On the basal-plane thermal expansion coefficient at 300 K and maximum zone-centre phonon frequency without LO shift of crystals that contain nitrogen

Calculations with PET-OMAD-S in UPET 0.3.1 yield the basal-plane thermal expansion coefficient at 300 K and maximum zone-centre phonon frequency without LO shift of 6 crystals that contain nitrogen, which the table collects. Not all of the crystals considered here are known to be obtainable, since calculations of this kind cannot decide the question, and some exist only on paper.

```
crystal	basal-plane thermal expansion coefficient at 300 K (×10⁻⁶/K)	max. phonon at Γ, no LO shift (cm⁻¹)
HfTaN2 (P-3m1)	12.1	492.6
NbN (I4_1md)	8.1	530.7
YSc2InN4 (R-3m)	10.6	626.6
Y2ScAlN4 (R-3m)	11.7	653.3
TaV2N3 (R32)	5.0	655.0
Zr2TaC2N (P-3m1)	6.1	661.5
```

A larger basal-plane thermal expansion coefficient at 300 K is, for the most part, accompanied by a lower maximum zone-centre phonon frequency without LO shift. Y2ScAlN4 and NbN depart from this pattern. The basal-plane thermal expansion coefficient at 300 K is larger for Y2ScAlN4 (11.7 ×10⁻⁶/K) than for NbN (8.1 ×10⁻⁶/K), yet the maximum zone-centre phonon frequency without LO shift of Y2ScAlN4, at 653.3 cm⁻¹, is higher than the 530.7 cm⁻¹ found for NbN. No crystal here exceeds Zr2TaC2N in maximum zone-centre phonon frequency without LO shift, and none falls below HfTaN2.